This brief covers 6 lithium vacancies. The maximum atomic spin moment and maximum gap near the Fermi level in the table come from my LDA calculations in SIESTA 5.4.2. The geometries come from an earlier relaxation with PBE.

```
crystal	crystal structure	defect	max. spin moment of an atom (μB)	max. gap near the Fermi level (eV)
Li2HfF6	P-31m	Li vacancy, cell of 26 atoms	0.1	7.3
LiC	Immm	Li vacancy, cell of 31 atoms	0.1	3.2
LiBiF6	R-3	Li vacancy, cell of 31 atoms	0.1	2.3
KLiHfN2	P-4m2	Li vacancy, cell of 29 atoms	0.1	1.6
Li2HgI4	P-42m	Li vacancy, cell of 27 atoms	0.2	1.6
LiInSnO4	Pmc2_1	Li vacancy, cell of 27 atoms	0.5	1.5
```

For maximum gap near the Fermi level, the range runs from 1.5 eV for the Li vacancy in LiInSnO4 up to 7.3 eV for the Li vacancy in Li2HfF6. Where the maximum atomic spin moment is larger, the maximum gap near the Fermi level is usually smaller.